## Computed bulk modulus, electronic permittivity, longitudinal speed of sound and transverse speed of sound of crystals of three elements

For 10 crystals of three elements, bulk modulus, electronic permittivity, longitudinal speed of sound and transverse speed of sound were calculated with PBE in VASP. The table sums up what came out.

| crystal | bulk modulus (GPa) | electronic relative permittivity | longitudinal speed of sound (km/s) | transverse speed of sound (km/s) |
|---|---|---|---|---|
| LiNbO3 (R3c) | 104.5 | 5.27 | 6.32 | 3.5 |
| MgIn2O4 (spinel) | 130.8 | 4.01 | 6.05 | 3.2 |
| LuNbO4 (P2_1) | 157.0 | 5.56 | 5.81 | 3.2 |
| LuYO3 (R3c) | 146.4 | 4.09 | 5.71 | 3.1 |
| AlAuO2 (R-3m) | 172.9 | 8.17 | 5.39 | 2.8 |
| Hf2SN2 (P6_3/mmc) | 170.7 | 8.64 | 5.26 | 2.8 |
| Sr3CdF8 (Pm-3m) | 71.5 | 2.35 | 4.86 | 2.4 |
| Ba4SeO3 (Pm-3m) | 51.8 | 4.69 | 4.16 | 2.4 |
| Na2TeO4 (Fddd) | 31.7 | 2.74 | 3.87 | 2.1 |
| Cs3KBr4 (Im-3m) | 12.9 | 2.90 | 2.38 | 1.3 |

In most cases a higher bulk modulus goes along with a higher electronic permittivity. MgIn2O4 and Ba4SeO3 are a case where it does not hold. MgIn2O4 has 130.8 GPa for bulk modulus and Ba4SeO3 has 51.8 GPa, yet the electronic permittivity of MgIn2O4 is lower, at 4.01 against 4.69. LuYO3 and LiNbO3 do not follow the trend either. The bulk modulus of LuYO3 is higher (146.4 GPa versus 104.5 GPa), while its electronic permittivity is lower (4.09 versus 5.27 for LiNbO3). Of all the crystals listed, Hf2SN2 has the highest electronic permittivity (8.64) and Sr3CdF8 the lowest (2.35).